Below are the distance to the site's neighbours, maximum gap near the Fermi level, change in volume per atom and substitution energy of 12 point defects in crystals that contain lithium. None of these values is measured: each was calculated with PBE, using VASP.

```
crystal     crystal structure                      defect  mean distance to neighbours (Å)  max. gap near the Fermi level (eV)  change in volume (%)  substitution energy (eV)
Li2AgSb                  Cmcm  Te-doped, cell of 32 atoms                           3.0489                                0.21                   0.0                      -0.4
LiRhO2                  Fd-3m  Zn-doped, cell of 32 atoms                           2.1653                                0.25                   1.6                       2.9
LiCuO                  I4/mmm  Na-doped, cell of 36 atoms                           2.2823                                1.47                   2.8                       1.0
SrLi4S2Br2             P4/mmm  Ag-doped, cell of 36 atoms                           2.3713                                2.65                   1.0                       1.6
Li2TaNbO6                  R3   N-doped, cell of 40 atoms                           2.1746                                2.73                   0.4                       5.3
NaLiNb2O6                  R3  Zn-doped, cell of 40 atoms                           2.2291                                2.77                  -2.1                       2.7
Li2HfWO6                   R3  Na-doped, cell of 40 atoms                           2.1966                                2.94                   2.2                       0.8
Li16Nb2N8O                R-3  Na-doped, cell of 27 atoms                           2.4635                                3.29                   4.1                       1.5
NaLi7O4                 P-43m  Ag-doped, cell of 48 atoms                           2.3625                                3.41                   1.2                       2.3
LiNbO3                    R-3  Cd-doped, cell of 40 atoms                           2.3138                                3.62                   2.7                       3.7
LiI                 NiAs type   S-doped, cell of 48 atoms                           2.4435                                4.23                  -1.4                       2.0
Li3PO4                 Pmn2_1  As-doped, cell of 32 atoms                           1.7221                                4.90                   2.3                       4.0
```

No clear trend links the maximum gap near the Fermi level to the change in volume per atom in these results. For the 9 crystals that contain oxygen, the mean change in volume per atom comes to 1.7 %. For all other crystals it is -0.1 %.